## A table of estimated Vickers hardness, transverse speed of sound and density for crystals of four elements

Here we look at 12 crystals of four elements. Their estimated Vickers hardness, transverse speed of sound and density, given in the table, come from calculations with PET-OMat-S carried out in UPET 0.3.1.

```
crystal     structure  estimated Vickers hardness (GPa)  transverse speed of sound (km/s)  density (g/cm³)
AlGaInSb3        Imm2                                 3                             2.156              5.0
GaInSbP           R3m                                 4                             2.424              4.9
GaIn5As3P3       P3m1                                 4                             2.436              4.9
Ga2BSb2As        Imm2                                 5                             2.522              5.5
GaIn2AsP2          Cc                                 5                             2.661              4.8
Al2Ga3As4P         Cm                                 6                             3.086              4.3
AlGa2As2N       I-4m2                                 7                             3.107              4.8
Ga3AsPN          P2_1                                 8                             3.314              5.1
AlGa2In3N6       P31m                                12                             3.577              6.0
Al2Ga2AsP3       Amm2                                 7                             3.612              3.5
AlGa3P2N2        P3m1                                 9                             3.705              4.2
AlGa3P2N2        Cmm2                                10                             3.885              4.3
```

Broadly speaking, the crystals with a higher transverse speed of sound are also those with a higher estimated Vickers hardness, though the link is a tendency rather than a rule. A case that runs against it is AlGa3P2N2 (P3m1), whose transverse speed of sound of 3.705 km/s exceeds the 3.577 km/s of AlGa2In3N6, while its estimated Vickers hardness of 9 GPa is lower than the value for AlGa2In3N6, 12 GPa. Among the crystals, 5 contain nitrogen. Their mean estimated Vickers hardness is 9 GPa, against 5 GPa for the others. The crystals AlGa2In3N6 and Al2Ga2AsP3 have nearly the same transverse speed of sound, 3.577 km/s and 3.612 km/s, yet their estimated Vickers hardness differs clearly: 12 GPa against 7 GPa.